**Comparing crystals that contain sodium by band gap and shear modulus**

Here the calculated band gap and shear modulus are shown for 11 crystals that contain sodium. The values come from r2SCAN calculations carried out in the unnamed code.

\begin{tabular}{lrrr}
\hline
crystal & structure & band gap (eV) & shear modulus (GPa) \\
\hline
Na3CuI4 & P-43m & 2.60 & 2.9 \\
Na3LiH4 & Pm-3m & 4.11 & 24.3 \\
Ba3Na3BiP2 & P-6 & 0.95 & 20.0 \\
BaNa2CdSb2 & Pmc2\_1 & 0.41 & 14.3 \\
Na2HgSI & P4/mmm & 0.00 & 9.4 \\
Na2PdC2 & P-3m1 & 1.02 & 21.5 \\
NaMgP & P4/nmm & 2.30 & 25.0 \\
NaH3SeO5 & Cc & 4.58 & 12.4 \\
NaPt2 & cubic Laves & 0.00 & 75.9 \\
NaSbO3 & cubic perovskite & 0.33 & 120.5 \\
BaNa4SrCd2Sb4 & Pm & 0.52 & 15.3 \\
\hline
\end{tabular}

Taken together, the 3 crystals in the table that contain antimony have a mean band gap of 0.42 eV. For the other crystals, the mean is 1.95 eV. In this table, the shear modulus and the band gap show no clear relation to each other.

Whether each of these crystals can be made is not something these calculations show, and some exist only on paper.